Crystals that contain aluminium and their mean nearest-neighbour distance and formation energy

Below are 12 crystals that contain aluminium. We calculated their mean nearest-neighbour distance and formation energy with PBE, using the unnamed code.

```
crystal             mean nearest-neighbour distance (Å)  formation energy (eV/atom)
La2ScAlO6 (P4/mmm)                                 2.09                      −3.277
LaAl3O6 (R3)                                       1.94                      −2.987
MgZnAl3InO8 (Cm)                                   1.93                      −2.405
Al2CO (R3m)                                        1.92                      −1.090
Sc2Al2InN5 (Cm)                                    2.09                      −1.048
AlGa5P6 (R3)                                       2.38                      −0.458
AlGa2As2P (Pm)                                     2.43                      −0.422
ZrTi3Al3Ga (Pm)                                    2.82                      −0.416
Al5Sb2As2P (Cm)                                    2.49                      −0.359
Al3Ag (P2/c)                                       2.84                      −0.013
AlAg6Bi (Pmm2)                                     2.89                       0.012
AlIn2Sb3 (P-3m1)                                   2.97                       0.028
```

Compare the mean nearest-neighbour distance and formation energy columns. Mostly, where the mean nearest-neighbour distance is larger, the formation energy is higher too. The trend is not strict. For La2ScAlO6 the mean nearest-neighbour distance is 2.09 Å, for Al2CO it is 1.92 Å. So La2ScAlO6 has the larger mean nearest-neighbour distance. But the formation energy of La2ScAlO6 (−3.277 eV/atom) is lower than that of Al2CO (−1.090 eV/atom). Al2CO has the smallest mean nearest-neighbour distance of all entries. AlIn2Sb3 has the largest mean nearest-neighbour distance.